The values below are elastic constant C11, volume per atom and estimated Vickers hardness of 13 crystals of space group P-4m2, computed with PBE as implemented in GPAW. Densities obtained with PBE are usually slightly too low, because the volumes are slightly larger than measured.

| crystal | C11 (GPa) | volume per atom (Å³) | estimated Vickers hardness (GPa) |
|---|---|---|---|
| SiGeC6 | 591.8 | 8.42 | 36.23 |
| SnC3 | 389.8 | 10.37 | 19.23 |
| Si3C | 193.1 | 14.95 | 12.06 |
| B2SbAs | 256.5 | 16.04 | 15.19 |
| AlBAs2 | 175.9 | 18.54 | 9.24 |
| InBAs2 | 130.8 | 20.78 | 6.40 |
| Si7Sn | 159.2 | 22.15 | 8.10 |
| Al2AsP | 140.8 | 22.21 | 6.52 |
| AlInP2 | 131.3 | 23.40 | 5.79 |
| AlGaIn2As4 | 102.5 | 26.43 | 4.67 |
| Ge3Sn | 100.1 | 26.88 | 5.13 |
| GaAlSb2 | 92.2 | 29.97 | 4.43 |
| InAlSb2 | 81.0 | 32.85 | 3.65 |

The elastic constant C11 generally follows the estimated Vickers hardness: a higher estimated Vickers hardness mostly comes with a higher elastic constant C11. Compare InBAs2 and AlInP2: the estimated Vickers hardness is 6.40 GPa for InBAs2 and 5.79 GPa for AlInP2, yet the elastic constant C11 of InBAs2, 130.8 GPa, is lower than that of AlInP2, 131.3 GPa. The highest estimated Vickers hardness in the table belongs to SiGeC6 (36.23 GPa), the lowest to InAlSb2 (3.65 GPa). The 3 crystals that contain carbon have a mean estimated Vickers hardness of 22.51 GPa, the others a mean of 6.91 GPa.